# Calculated elastic constant C44, lattice parameter a and Young's modulus of crystals with the fcc structure

The following table covers 8 crystals with the fcc structure. The elastic constant C44, lattice parameter a and Young's modulus given there were calculated in LAMMPS with MEAM.

| crystal | C44 (GPa) | a (Å) | Young's modulus (GPa) |
|---|---|---|---|
| Li | 9.78 | 4.40 | 14.8 |
| Mg | 25.03 | 4.53 | 47.1 |
| Al | 31.65 | 4.04 | 78.5 |
| Pd | 71.52 | 3.89 | 137.6 |
| Cu | 82.07 | 3.61 | 137.9 |
| Pt | 77.83 | 3.92 | 184.6 |
| Co | 110.21 | 3.54 | 230.2 |
| Ir | 269.83 | 3.84 | 561.7 |

In the table, Ir has the highest Young's modulus and Li the lowest Young's modulus, with values of 561.7 GPa and 14.8 GPa respectively. Crystals with a higher Young's modulus tend, on the whole, to have a higher elastic constant C44 as well. An exception can be seen in Pt, whose Young's modulus (184.6 GPa) is higher than that of Cu (137.9 GPa), while its elastic constant C44 (77.83 GPa) is lower than that of Cu (82.07 GPa).